For 12 crystals that contain nickel, we calculated the net spin moments per atom with revPBE as implemented in FLEUR MaX-R8.1. All structures were first relaxed with PBE, a method other than the one used here. The mean atomic mass follows from the formula alone and does not come from the calculations.

```json
[
  {"crystal": "Ni3Pt", "structure": "Cu3Au type", "net moment per atom (μB)": 0.6, "mean atomic mass (u)": 92.79},
  {"crystal": "CoNiCu2", "structure": "Cmmm", "net moment per atom (μB)": 0.5, "mean atomic mass (u)": 61.18},
  {"crystal": "MnFe5CoNi", "structure": "P4/mmm", "net moment per atom (μB)": 2.1, "mean atomic mass (u)": 56.47},
  {"crystal": "Fe2Ni3Pt3", "structure": "Cmmm", "net moment per atom (μB)": 1.2, "mean atomic mass (u)": 109.13},
  {"crystal": "CoNiPt2", "structure": "Pmmm", "net moment per atom (μB)": 0.8, "mean atomic mass (u)": 126.95},
  {"crystal": "CoNiPt2", "structure": "Cmmm", "net moment per atom (μB)": 0.9, "mean atomic mass (u)": 126.95},
  {"crystal": "Al4CoNi2Pt", "structure": "P4mm", "net moment per atom (μB)": 0.1, "mean atomic mass (u)": 59.92},
  {"crystal": "MnFe3CoNi3", "structure": "P-4m2", "net moment per atom (μB)": 1.8, "mean atomic mass (u)": 57.19},
  {"crystal": "LiNiO2", "structure": "R-3m", "net moment per atom (μB)": 0.2, "mean atomic mass (u)": 24.41},
  {"crystal": "Ba2NiMoO6", "structure": "Fm-3m", "net moment per atom (μB)": 0.2, "mean atomic mass (u)": 52.53},
  {"crystal": "FeNiO2", "structure": "P3m1", "net moment per atom (μB)": 1.5, "mean atomic mass (u)": 36.63},
  {"crystal": "FeNi", "structure": "P3m1", "net moment per atom (μB)": 1.6, "mean atomic mass (u)": 57.27}
]
```

The largest net spin moment per atom in the table belongs to MnFe5CoNi, at 2.1 μB, and the smallest net spin moment per atom to Al4CoNi2Pt, at 0.1 μB. In this table, the net spin moment per atom and the mean atomic mass show no clear relation. Separating the 5 crystals that contain iron from the rest gives mean net spin moment per atom values of 1.6 μB and 0.5 μB, respectively.